### Computed mean nearest-neighbour distance and effective electron mass for a set of crystals of space group P-3m1 that contain chlorine

The table below lists the mean nearest-neighbour distance and effective electron mass of 6 crystals of space group P-3m1 that contain chlorine. All values were calculated with PBEsol using the unnamed plane-wave code.

| crystal | mean nearest-neighbour distance (Å) | electron mass (mₑ) |
|---|---|---|
| Cs5RbCl6 | 3.4096 | 0.40 |
| K3I2Cl | 3.3366 | 0.36 |
| Cs3SrPb2Cl9 | 3.0338 | 0.47 |
| Cs3Sr2PbCl9 | 3.0297 | 0.69 |
| In2AuCl3 | 2.9215 | 0.30 |
| Li2AuCl3 | 2.5842 | 0.46 |

The effective electron mass ranges from 0.30 mₑ for In2AuCl3 to 0.69 mₑ for Cs3Sr2PbCl9. In this table the effective electron mass and the mean nearest-neighbour distance show no clear relation to each other. The 3 crystals that contain caesium have a mean effective electron mass of 0.52 mₑ, while the others average 0.37 mₑ.